Listed below are 12 sheets that contain selenium with their minimum direct gap, electron affinity and ionisation energy. All values were calculated with rSCAN in GPAW. Structural relaxation had been carried out beforehand with PBE+D3(BJ).

```
crystal                              form  minimum direct gap (eV)  electron affinity (eV)  ionisation energy (eV)
WSe2                             3 layers                     1.70                   3.877                   5.071
MoSeS                            2 layers                     1.69                   4.736                   6.060
Cu2WSe2S2                        2 layers                     1.64                   4.268                   5.684
MoSe2                            4 layers                     1.55                   4.227                   5.184
HfSe2       turned 180°, Se over a hollow                     1.20                   5.609                   6.411
InSe                             3 layers                     1.16                   4.673                   5.800
ZrHf3Se4S4                       2 layers                     0.91                   5.297                   6.122
PtSnSe4                          2 layers                     0.85                   4.968                   5.704
ZrTeSe                           2 layers                     0.85                   5.325                   5.830
BiSbTeSe2                        2 layers                     0.75                   4.728                   5.478
Bi2Se3                           2 layers                     0.73                   5.075                   5.801
Sb2Te2Se                         2 layers                     0.53                   4.327                   4.859
```

Where the ionisation energy is higher, the electron affinity is mostly larger too. This does not hold for MoSeS and Bi2Se3. The ionisation energy of MoSeS is higher (6.060 eV against 5.801 eV), but its electron affinity is smaller, at 4.736 eV against 5.075 eV. Of all crystals listed, HfSe2 has the largest electron affinity, at 5.609 eV, and WSe2 the smallest, at 3.877 eV.